Results for crystals that contain rubidium: Poisson's ratio, shear modulus and longitudinal speed of sound

This table collects our SevenNet-l3i5 results for the Poisson's ratio, shear modulus and longitudinal speed of sound of 15 crystals that contain rubidium. We run all calculations in SevenNet 0.13.0.

\begin{tabular}{lrrrr}
\hline
crystal & structure & Poisson's ratio & shear modulus (GPa) & longitudinal speed of sound (km/s) \\
\hline
Rb4MoS4 & P-43m & 0.3285 & 3.20 & 2.050 \\
CsRb3K2Br6 & Cmmm & 0.3312 & 5.44 & 2.464 \\
Cs2Rb3KBr6 & Cmmm & 0.3134 & 6.01 & 2.430 \\
Rb6Br5Cl & C2/m & 0.2975 & 6.68 & 2.533 \\
CsRbGeF6 & P3m1 & 0.2582 & 7.50 & 2.412 \\
CsRbGa6 & Cm & 0.3475 & 9.51 & 2.854 \\
Rb2Cd8As3P3 & P2/m & 0.2955 & 14.03 & 3.036 \\
RbIn6Ni4 & P-6m2 & 0.3709 & 17.14 & 3.327 \\
RbKTa2O6 & C2/m & 0.3207 & 26.53 & 4.175 \\
RbK3Ta4O12 & C2 & 0.3230 & 27.49 & 4.330 \\
RbKZn2F6 & P4/mmm & 0.2891 & 34.48 & 5.215 \\
RbKMg2F6 & Fm-3m & 0.2346 & 41.68 & 5.878 \\
RbNiF3 & cubic perovskite & 0.2815 & 42.14 & 5.415 \\
RbLaRu2O6 & P4/mmm & 0.3316 & 63.73 & 6.123 \\
RbLiTa2O6 & P4/mmm & 0.2747 & 101.04 & 6.793 \\
\hline
\end{tabular}

Rb4MoS4 gives the lowest longitudinal speed of sound we find in this table, 2.050 km/s, while RbLiTa2O6 gives the highest longitudinal speed of sound, 6.793 km/s. The shear modulus tends to rise with the longitudinal speed of sound: where the longitudinal speed of sound is higher, the shear modulus is mostly higher too. CsRb3K2Br6 and CsRbGeF6 go against this tendency: CsRb3K2Br6 has the higher longitudinal speed of sound (2.464 km/s against 2.412 km/s), yet its shear modulus is lower, 5.44 GPa against 7.50 GPa. The 4 crystals that contain oxygen have a mean longitudinal speed of sound of 5.355 km/s, the others one of 3.419 km/s.